Calculated maximum shift of a host atom, defect formation energy and outward shift of the neighbours of point defects in crystals that contain molybdenum

This table brings together 11 point defects in crystals that contain molybdenum and reports their maximum shift of a host atom, defect formation energy and outward shift of the neighbours, which we compute with rev-vdW-DF2 in VASP.

| crystal | crystal structure | defect | max. shift of a host atom (Å) | defect formation energy (eV) | mean outward shift of neighbours (Å) |
|---|---|---|---|---|---|
| Mo4Te3Se2S3 | Cm | Mo vacancy (next to 2 S, 2 Se and 2 Te), cell of 23 atoms | 0.422 | 4.4 | 0.0 |
| NbW2MoSe8 | Pmm2 | Mo-on-Se antisite (next to 1 Nb and 2 W), cell of 24 atoms | 0.249 | 3.7 | 0.0 |
| NbMoSe2S2 | P-6m2 | Mo-on-Se antisite, cell of 24 atoms | 0.233 | 3.7 | -0.2 |
| Mo2Te3Se | P-3m1 | Te vacancy (site 2 of 3), cell of 35 atoms | 0.184 | 2.6 | 0.1 |
| W3MoSe8 | Pmm2 | W-on-Se antisite (site 2 of 4), cell of 24 atoms | 0.160 | 5.7 | -0.2 |
| TaMoSeS3 | P3m1 | Mo-on-S antisite (site 1 of 3), cell of 24 atoms | 0.157 | 4.3 | -0.2 |
| WMoTe2S2 | P3m1 | Te vacancy (next to 3 Mo), cell of 23 atoms | 0.074 | 2.2 | -0.1 |
| MoSe2 | P6_3/mmc | Mo-on-Se antisite, cell of 24 atoms | 0.068 | 3.9 | -0.1 |
| VMoTe4 | P-6m2 | V vacancy, cell of 23 atoms | 0.050 | 2.0 | 0.0 |
| TiMoS4 | P-6m2 | Mo-on-Ti antisite, cell of 24 atoms | 0.019 | 1.5 | 0.0 |
| WMo3Te8 | P-6m2 | W-on-Mo antisite (site 2 of 2), cell of 36 atoms | 0.004 | 0.6 | 0.0 |

A higher defect formation energy usually goes with a larger maximum shift of a host atom, although the trend is not strict. One exception involves the W-on-Se antisite in W3MoSe8 and the Mo-on-Se antisite in NbW2MoSe8. Although the W-on-Se antisite in W3MoSe8 has the higher defect formation energy, with 5.7 eV against 3.7 eV, its maximum shift of a host atom of 0.160 Å is smaller than that of the Mo-on-Se antisite in NbW2MoSe8, 0.249 Å. Of the crystals in the table, 7 contain selenium. Their mean defect formation energy is 4.0 eV, against 1.6 eV for the remainder. These energies describe neutral defects, for atoms exchanged with the pure elements.